## Point defects in crystals that contain sulfur: change in volume per atom and distance to the site's neighbours

The table below lists the calculated change in volume per atom and distance to the site's neighbours of 8 point defects in crystals that contain sulfur, obtained with PBE in GPAW.

| crystal | crystal structure | defect | change in volume (%) | mean distance to neighbours (Å) |
|---|---|---|---|---|
| FeCu2GeS4 | I-42m | Li-doped, cell of 32 atoms | 0.4 | 2.39 |
| NaS | P-62m | 16.7% Br | 4.6 | 2.85 |
| ZnHgTeS | R3m | 14.3% As | -1.9 | 2.47 |
| ZnHg2SeS2 | P3m1 | 25% Br | 5.9 | 2.97 |
| ZnCdSeS | P3m1 | 25% Br | 6.5 | 2.73 |
| Mg3B2S6 | Pnnm | 16.7% Sb | 2.6 | 2.74 |
| ZnHgSeS | R3m | 25% Au, +3% biaxial strain in the (0001) plane | -1.0 | 2.57 |
| ZnS | zinc blende | 6.25% P | 0.1 | 2.32 |

- If the rows are compared pairwise, the one with the larger distance to the site's neighbours usually also has the larger change in volume per atom.
- Against the tendency, NaS with 16.7% Br combines a larger distance to the site's neighbours than ZnCdSeS with 25% Br (2.85 Å against 2.73 Å) with a change in volume per atom that is smaller (4.6 % against 6.5 %).
- Similar distance to the site's neighbours does not guarantee similar change in volume per atom, as ZnCdSeS with 25% Br (2.73 Å, 6.5 %) and Mg3B2S6 with 16.7% Sb (2.74 Å, 2.6 %) show.
- Of all entries, ZnCdSeS with 25% Br shows the largest change in volume per atom (6.5 %), while ZnHgTeS with 14.3% As shows the smallest (-1.9 %).